**Table of calculated maximum atomic spin moment and maximum gap near the Fermi level: point defects in crystals that contain oxygen**

Below are 15 point defects in crystals that contain oxygen, each with its maximum atomic spin moment and maximum gap near the Fermi level as calculated with PBE in SIESTA. The crystal structures come from a prior relaxation with LDA.

```
crystal    crystal structure                                                                  defect  max. spin moment of an atom (μB)  max. gap near the Fermi level (eV)
CaZrO3                  P3m1      Lu-doped, +2% biaxial strain in the (0001) plane, cell of 30 atoms                               0.1                               3.494
Al2O3                    R-3                                              Zn-doped, cell of 40 atoms                               0.1                               5.562
Hf2SiSnO8              I-4m2                                              Bi-doped, cell of 48 atoms                               0.2                               2.118
Na2SO4                  Fddd                                                                   25% V                               0.2                               3.983
ScIn3O6                   R3                                              Pb-doped, cell of 40 atoms                               0.2                               1.404
Ba2CaWO6                I4/m                                            Ba vacancy, cell of 29 atoms                               0.3                               2.889
AlInO3                   R3c                                            Al vacancy, cell of 39 atoms                               0.3                               2.655
Mg3Zn5O8                Amm2                              Zn vacancy (site 1 of 3), cell of 31 atoms                               0.4                               1.773
SiGeN2O                   Cc                                        N interstitial, cell of 31 atoms                               0.5                               1.615
HfO2                P4_2/nmc  Hf vacancy, +2.25% biaxial strain in the (001) plane, cell of 23 atoms                               0.6                               3.657
Ta2O5                   Cmmm                                               N-doped, cell of 28 atoms                               0.7                               0.991
Li2TaNbO6                 R3                                            Nb vacancy, cell of 39 atoms                               0.9                               2.134
K2TaNbO6              P4/mmm                                        O interstitial, cell of 31 atoms                               1.3                               0.353
Al2CoO4               spinel                                             O vacancy, cell of 27 atoms                               2.6                               0.222
CrClO                      –                                                         12.5% Se, sheet                               2.8                               0.296
```

Where the maximum atomic spin moment is larger, the maximum gap near the Fermi level is mostly smaller. The tendency does not hold between the Hf vacancy in HfO2 and Pb-doped ScIn3O6: the maximum atomic spin moment is 0.6 μB for the Hf vacancy in HfO2 and 0.2 μB for Pb-doped ScIn3O6, but the maximum gap near the Fermi level is 3.657 eV for the Hf vacancy in HfO2 and 1.404 eV for Pb-doped ScIn3O6, so the Hf vacancy in HfO2 has the larger maximum gap near the Fermi level.